So far I have finished 11 crystals of space group P3m1. The table shows their elastic constant C12, formation energy, Debye temperature and elastic constant C33, all calculated with MACE-MPA-0 in MACE.

<table>
<tr><th>crystal</th><th>C12 (GPa)</th><th>formation energy (eV/atom)</th><th>elastic Debye temperature (K)</th><th>C33 (GPa)</th></tr>
<tr><td>Ta2V3CN4</td><td>200.89</td><td>−0.7782</td><td>465.3</td><td>507.0</td></tr>
<tr><td>NiRh2Ru</td><td>197.16</td><td>0.0709</td><td>455.8</td><td>404.6</td></tr>
<tr><td>HfTiCrN3</td><td>167.82</td><td>−1.3427</td><td>555.5</td><td>415.1</td></tr>
<tr><td>Co3Ni2Ru</td><td>160.65</td><td>0.0878</td><td>474.9</td><td>372.8</td></tr>
<tr><td>ZrHf2C2N</td><td>151.96</td><td>−1.3000</td><td>590.2</td><td>492.0</td></tr>
<tr><td>TiCo6Si3Ge3</td><td>116.09</td><td>−0.4027</td><td>515.2</td><td>450.0</td></tr>
<tr><td>Zn2CdCuO4</td><td>95.97</td><td>−1.1531</td><td>288.7</td><td>184.3</td></tr>
<tr><td>AlInSbN</td><td>44.83</td><td>−0.0704</td><td>238.5</td><td>122.3</td></tr>
<tr><td>Zn6TeSe3S2</td><td>43.37</td><td>−0.6826</td><td>260.2</td><td>111.8</td></tr>
<tr><td>Ge7Sn2Pb3</td><td>34.48</td><td>0.1656</td><td>156.7</td><td>58.6</td></tr>
<tr><td>Ge3Sn2Pb3</td><td>26.88</td><td>0.2192</td><td>92.5</td><td>35.3</td></tr>
</table>

As far as I can see, the elastic constant C33 tends to follow the Debye temperature: where the Debye temperature is higher, the elastic constant C33 is usually higher too. The trend does not hold for HfTiCrN3 and Ta2V3CN4. Although the Debye temperature of HfTiCrN3 is higher (555.5 K compared with 465.3 K), its elastic constant C33 of 415.1 GPa is lower than the 507.0 GPa of Ta2V3CN4. For the 3 entries that contain germanium, I get a mean Debye temperature of 254.8 K. The other crystals give a mean of 416.1 K.